# Electron affinity, ionisation energy and net spin moment per atom of single layers, calculated values

Using PBEsol in Quantum ESPRESSO, we calculated the electron affinity, ionisation energy and net spin moment per atom of 7 single layers, which the table below summarizes.

| crystal | electron affinity (eV) | ionisation energy (eV) | net moment per atom (μB) |
|---|---|---|---|
| MnCdBr2Cl2 | 4.3 | 6.18 | 0.833 |
| MnCl2 | 4.6 | 6.14 | 1.667 |
| CrBr2Cl | 4.6 | 6.19 | 0.750 |
| MoCl3 | 4.8 | 5.24 | 0.250 |
| TiCrCl6 | 5.1 | 5.18 | 0.500 |
| CrSBr | 5.3 | 5.71 | 1.000 |
| NiI2O8 | 7.2 | 7.81 | 0.182 |

Values of the ionisation energy lie between 5.18 eV, for TiCrCl6, and 7.81 eV, for NiI2O8. Ordering the crystals by net spin moment per atom does not produce a recognizable trend in the ionisation energy.